For 13 crystals that contain hafnium, the minimum direct gap, volume per atom and formation energy listed here come from calculations with PBE, carried out in SIESTA. One column stands apart: the mean atomic mass is read off the formula, not obtained from the calculations. PBE usually gives volumes slightly larger than measured ones, and therefore densities that are slightly too low.

```
crystal     structure  mean atomic mass (u)  minimum direct gap (eV)  volume per atom (Å³)  formation energy (eV/atom)
Sc2HfO5        Cmc2_1                    44                    4.643                  13.7                       −3.62
Ba2SrHf3O9      P-3m1                    69                    3.771                  14.7                       −3.53
Sr2ZrHfO6      P2_1/c                    54                    3.762                  14.1                       −3.45
ZrHfTi2O8          Pm                    41                    3.422                  18.8                       −3.20
SrHfAl2O6      P4/mmm                    42                    2.712                  10.3                       −2.98
HfIn2GeO7          Cm                    54                    2.214                  14.8                       −2.02
HfMoH2O6          R-3                    37                    1.886                   9.2                       −1.87
HfAl2PbO6       P-3m1                    54                    1.714                  12.7                       −2.61
Sr3HfSn2O9     P4/mmm                    55                    1.593                  14.2                       −2.57
HfSi2SnO8        Pmmm                    40                    1.386                  10.7                       −2.35
Hf3GeO8         P-4m2                    61                    0.882                  11.2                       −2.90
HfTa2PbSe8         Cm                   115                    0.828                  29.7                       −0.65
Hf4SeS7           R3m                    85                    0.464                  23.4                       −1.69
```

There is a general trend linking the two properties. Crystals whose mean atomic mass is higher mostly have a volume per atom that is larger too. Hf3GeO8 and ZrHfTi2O8 go against the tendency: Hf3GeO8 has the higher mean atomic mass of the two (61 u against 41 u), while its volume per atom is smaller (11.2 Å³ against 18.8 Å³).